Band gap and mean nearest-neighbour distance of crystals that contain selenium

Using VASP with PBEsol, the band gap and mean nearest-neighbour distance were calculated for 14 crystals that contain selenium, and the results are collected in the table below. The column with the mean atomic mass follows from the formula alone and is not a calculated result.

\begin{tabular}{lrrr}
\hline
crystal & band gap (eV) & mean nearest-neighbour distance (Å) & mean atomic mass (u) \\
\hline
Cd3Pb9Te6SeS5 (Cm) & 0.494 & 2.97 & 133.6 \\
Zr2Pb2Te3Se3 (Amm2) & 0.000 & 2.78 & 121.7 \\
Cd4Te3Se (Cc) & 0.484 & 2.73 & 113.9 \\
Cd3HgTeSeS2 (Amm2) & 0.000 & 2.59 & 101.1 \\
ScSbTe2Se (Imm2) & 0.000 & 2.88 & 100.2 \\
Ta3VSe10 (Amm2) & 0.159 & 2.36 & 98.8 \\
Cd2PbSeS2 (P3m1) & 1.136 & 2.61 & 95.9 \\
Mg2Zn2Te3Se (R3m) & 0.613 & 2.62 & 80.1 \\
ZrZnCu2Se4 (Aem2) & 0.000 & 2.40 & 74.9 \\
Zn5Te2SeS2 (R3m) & 0.271 & 2.42 & 72.5 \\
AlGaSe3 (R3c) & 0.185 & 2.52 & 66.7 \\
Ga2Ag2SeS3 (P1) & 0.000 & 2.33 & 66.3 \\
In4Cu4SeS7 (Imm2) & 0.000 & 2.34 & 63.6 \\
Mg4TeSe2S (P3m1) & 1.369 & 2.56 & 51.9 \\
\hline
\end{tabular}

Among these crystals, the mean nearest-neighbour distance is largest for Cd3Pb9Te6SeS5 (2.97 Å) and smallest for Ga2Ag2SeS3 (2.33 Å). There is a general tendency for the mean nearest-neighbour distance and the mean atomic mass to rise together, so a larger mean nearest-neighbour distance usually comes with a higher mean atomic mass. An exception is Mg4TeSe2S: its mean nearest-neighbour distance is larger than that of Ta3VSe10 (2.56 Å against 2.36 Å), yet its mean atomic mass is lower (51.9 u against 98.8 u). The mean atomic mass of Ta3VSe10 is 98.8 u and that of In4Cu4SeS7 is 63.6 u, a clear difference, even though their mean nearest-neighbour distance is nearly the same (2.36 Å and 2.34 Å). The calculations describe the crystals as they would be, but they do not show whether all of them can be made. Some exist only on paper.